### Minimum optical phonon frequency, volume per atom and formation energy for a set of crystals of four elements

Collected here are the minimum optical phonon frequency, volume per atom and formation energy of 9 crystals of four elements, as obtained from PBEsol+D3 calculations in SIESTA.

```
crystal      structure  min. optical phonon at Γ (cm⁻¹)  volume per atom (Å³)  formation energy (eV/atom)
AlGaIn2Se6       P-6m2                          -123.21                  24.4                     -0.5128
Na3LuCdSe4       P-43m                           -32.79                  27.3                     -0.9357
GaIn3Bi2As2      P-4m2                            22.60                  31.3                     -0.0526
GaIn3Sb2As2      P-4m2                            40.29                  29.9                     -0.1439
Sr2Au2AsP        P-6m2                            44.78                  22.9                     -0.9598
ZnCdSi2As4         I-4                            53.74                  22.4                     -0.1075
InSbTeSe2          R3m                            61.42                  26.5                     -0.3316
Mg2ZnCdO4           Pm                            64.24                  12.7                     -2.0207
SiPbCS             R3m                            82.64                  21.6                      0.4226
```

In most cases, a crystal with a higher minimum optical phonon frequency has a smaller volume per atom. An exception to the tendency is found in GaIn3Sb2As2 and AlGaIn2Se6, where the minimum optical phonon frequency is higher for GaIn3Sb2As2 (40.29 cm⁻¹ versus -123.21 cm⁻¹) while the volume per atom of GaIn3Sb2As2 is larger (29.9 Å³ versus 24.4 Å³). The 3 crystals that contain selenium have a mean minimum optical phonon frequency of -31.53 cm⁻¹, the others one of 51.38 cm⁻¹. With 82.64 cm⁻¹, SiPbCS shows the highest minimum optical phonon frequency of the set, whereas AlGaIn2Se6, at -123.21 cm⁻¹, shows the lowest minimum optical phonon frequency.

Imaginary phonon frequencies appear in the table with a negative sign. Their presence indicates that the structure, as given, is not a stable form. It should be kept in mind that such calculations say nothing about whether every one of these crystals can be made. Some exist only on paper.